Crystals of space group Cmmm and their calculated longitudinal speed of sound, Poisson's ratio and Young's modulus

The table lists the longitudinal speed of sound, Poisson's ratio and Young's modulus of 8 crystals of space group Cmmm. All values were calculated with PBEsol in the unnamed plane-wave code.

| crystal | longitudinal speed of sound (km/s) | Poisson's ratio | Young's modulus (GPa) |
|---|---|---|---|
| TiTa | 4.405 | 0.38 | 118.4 |
| ZrNb | 4.526 | 0.42 | 65.8 |
| CoIr2Sn3 | 4.809 | 0.29 | 212.3 |
| ZrHfCo4Si4 | 6.769 | 0.26 | 295.6 |
| TaNbAl6 | 6.997 | 0.18 | 260.7 |
| Ta3NbC4 | 7.025 | 0.23 | 553.1 |
| MoSnO4 | 7.090 | 0.32 | 231.9 |
| ThVB4 | 7.565 | 0.17 | 450.9 |

- The Poisson's ratio ranges from 0.17 for ThVB4 to 0.42 for ZrNb.
- Where the Poisson's ratio is higher, the Young's modulus is usually lower.
- The trend does not hold for ZrHfCo4Si4 relative to TaNbAl6. The Poisson's ratio is higher for ZrHfCo4Si4 (0.26) than for TaNbAl6 (0.18). The Young's modulus of ZrHfCo4Si4 (295.6 GPa) is nonetheless higher than that of TaNbAl6 (260.7 GPa).